The table lists maximum shift of a host atom, defect formation energy and outward shift of the neighbours for 9 nitrogen vacancies, calculated at the PBE+D3(BJ) level with VASP.

| crystal | crystal structure | defect | max. shift of a host atom (Å) | defect formation energy (eV) | mean outward shift of neighbours (Å) |
|---|---|---|---|---|---|
| ZrNCl | R-3m | N vacancy, cell of 23 atoms | 0.107 | 3.245 | 0.02 |
| HfNCl | Pmmn | N vacancy, cell of 23 atoms | 0.101 | 4.457 | 0.04 |
| ZrIN | R-3m | N vacancy, cell of 23 atoms | 0.079 | 3.111 | 0.05 |
| ZrBrN | Pmmn | N vacancy, cell of 23 atoms | 0.119 | 3.751 | 0.06 |
| AlBPN | R3m | N vacancy, cell of 27 atoms | 0.077 | 4.958 | 0.07 |
| HfTiN2Cl2 | Pmm2 | N vacancy (site 1 of 2), cell of 23 atoms | 0.160 | 2.954 | 0.08 |
| TiIN | Pmmn | N vacancy, cell of 23 atoms | 0.366 | 2.337 | 0.12 |
| AlB5P3N3 | Cm | N vacancy (site 2 of 3), cell of 35 atoms | 0.670 | 3.359 | 0.21 |
| Sc3Se3N | P-62m | N vacancy, cell of 27 atoms | 0.216 | 1.487 | 0.22 |

The maximum shift of a host atom of the N vacancy in AlB5P3N3, 0.670 Å, is the largest maximum shift of a host atom listed, while that of the N vacancy in AlBPN, 0.077 Å, is the smallest maximum shift of a host atom. A larger maximum shift of a host atom generally goes with a larger outward shift of the neighbours across these crystals. The N vacancy in ZrNCl and the N vacancy in AlBPN go against this tendency: the N vacancy in ZrNCl has the larger maximum shift of a host atom (0.107 Å against 0.077 Å), yet its outward shift of the neighbours is smaller (0.02 Å against 0.07 Å).